## Electron affinity and band gap of films that contain nitrogen

The table below lists the electron affinity and band gap of 17 films that contain nitrogen, all calculated with optB88-vdW in SIESTA. All calculations start from structures that were relaxed with PBEsol in a previous step.

```json
[
  {"crystal": "Si2GeN4(010)", "crystal structure": "P2_1/m", "film": "4.4 Å", "electron affinity (eV)": 5.4, "band gap (eV)": 0.6},
  {"crystal": "TiMoN2O2(001)", "crystal structure": "C2/m", "film": "6.3 Å", "electron affinity (eV)": 5.1, "band gap (eV)": 1.3},
  {"crystal": "GaIn3N4(010)", "crystal structure": "Cm", "film": "6.9 Å", "electron affinity (eV)": 4.8, "band gap (eV)": 0.7},
  {"crystal": "InN(110)", "crystal structure": "zinc blende", "film": "7.1 Å", "electron affinity (eV)": 4.7, "band gap (eV)": 0.7},
  {"crystal": "ZnSiN2(11-20)", "crystal structure": "R3m", "film": "4.6 Å", "electron affinity (eV)": 4.6, "band gap (eV)": 1.1},
  {"crystal": "AlGa3In2N6(10-10)", "crystal structure": "P31m", "film": "4.9 Å", "electron affinity (eV)": 4.5, "band gap (eV)": 0.7},
  {"crystal": "AlIn2Sb2N(11-20)", "crystal structure": "P3m1", "film": "8.3 Å", "electron affinity (eV)": 4.5, "band gap (eV)": 0.2},
  {"crystal": "Si3N4(0001)", "crystal structure": "P6_3/m", "film": "7.3 Å", "electron affinity (eV)": 4.1, "band gap (eV)": 1.8},
  {"crystal": "Ta3N5(001)", "crystal structure": "Cmcm", "film": "15.4 Å", "electron affinity (eV)": 3.7, "band gap (eV)": 1.1},
  {"crystal": "Mg2SiSnN4(100)", "crystal structure": "I-4", "film": "4.7 Å", "electron affinity (eV)": 3.6, "band gap (eV)": 0.9},
  {"crystal": "Al2InB3N6(11-20)", "crystal structure": "–", "film": "9 Å, In at the surface", "electron affinity (eV)": 3.6, "band gap (eV)": 0.8},
  {"crystal": "AlBN2(010)", "crystal structure": "Cm", "film": "5.3 Å", "electron affinity (eV)": 3.2, "band gap (eV)": 2.0},
  {"crystal": "Hf2N2O(100)", "crystal structure": "C2/m", "film": "17.8 Å", "electron affinity (eV)": 2.9, "band gap (eV)": 1.9},
  {"crystal": "ScAl3N4(010)", "crystal structure": "Cm", "film": "6.4 Å", "electron affinity (eV)": 2.5, "band gap (eV)": 2.6},
  {"crystal": "Sc3Al2N5(110)", "crystal structure": "I4/mmm", "film": "4.3 Å", "electron affinity (eV)": 2.3, "band gap (eV)": 1.3},
  {"crystal": "Al2B3SbN6(11-20)", "crystal structure": "–", "film": "9 Å, Sb at the surface", "electron affinity (eV)": 1.9, "band gap (eV)": 3.1},
  {"crystal": "ScAl2B3N6(11-20)", "crystal structure": "–", "film": "9 Å, Sc at the surface", "electron affinity (eV)": 1.0, "band gap (eV)": 2.4}
]
```

The band gap is largest for Al2B3SbN6(11-20), at 3.1 eV, and smallest for AlIn2Sb2N(11-20), at 0.2 eV. As a rule, though not without exceptions, the crystals whose electron affinity is larger are those whose band gap is smaller.

Not every pair follows the trend. Compare TiMoN2O2(001) and AlGa3In2N6(10-10): the electron affinity is 5.1 eV for TiMoN2O2(001) and 4.5 eV for AlGa3In2N6(10-10), while the band gap is 1.3 eV and 0.7 eV, so here the band gap is larger for the crystal whose electron affinity is larger. The 5 crystals that contain indium have a mean band gap of 0.6 eV, while the others average 1.7 eV.